The table lists minimum direct gaps for 14 crystals that contain zinc, calculated with HSE06@PBE in GPAW. These calculations start from structures relaxed with PBEsol. Atomic masses were taken from the formulas. They are not calculation output.

```
crystal	structure	minimum direct gap (eV)	mean atomic mass (u)
Zn2CdTe3	P3m1	1.70	104.33
Zn5PbTe5Se	P3m1	0.97	104.26
Zn3HgS4	P3m1	1.92	65.62
CdZnS2	Pm	2.40	60.48
Mg3ZnSe4	P-6m2	1.57	56.77
ZnPdP4	Pc	1.42	49.28
Zn2CdO3	I-4m2	1.71	48.53
Zn4CdO5	Cm	1.99	45.39
Li2ZnCdP2	R3m	1.83	42.27
Mg2ZnCdO4	P3m1	2.42	36.30
Li2ZnCdF6	R3	6.29	30.57
MgZnO2	P-4m2	3.74	30.42
ZnSiO3	Cm	3.00	28.29
MgZnAl3GaO8	R3m	5.81	26.31
```

- At the top of the minimum direct gap range is Li2ZnCdF6 with 6.29 eV. At the bottom is Zn5PbTe5Se with 0.97 eV.
- Minimum direct gap and mean atomic mass tend to move in opposite directions: where minimum direct gap is larger, mean atomic mass is usually lower.
- Zn3HgS4 and ZnPdP4 go against this tendency. Zn3HgS4 has the larger minimum direct gap (1.92 eV against 1.42 eV), yet its mean atomic mass is higher: 65.62 u against 49.28 u.
- Compare Zn2CdTe3 and Zn2CdO3: minimum direct gap nearly equal at 1.70 eV and 1.71 eV, mean atomic mass well apart at 104.33 u and 48.53 u.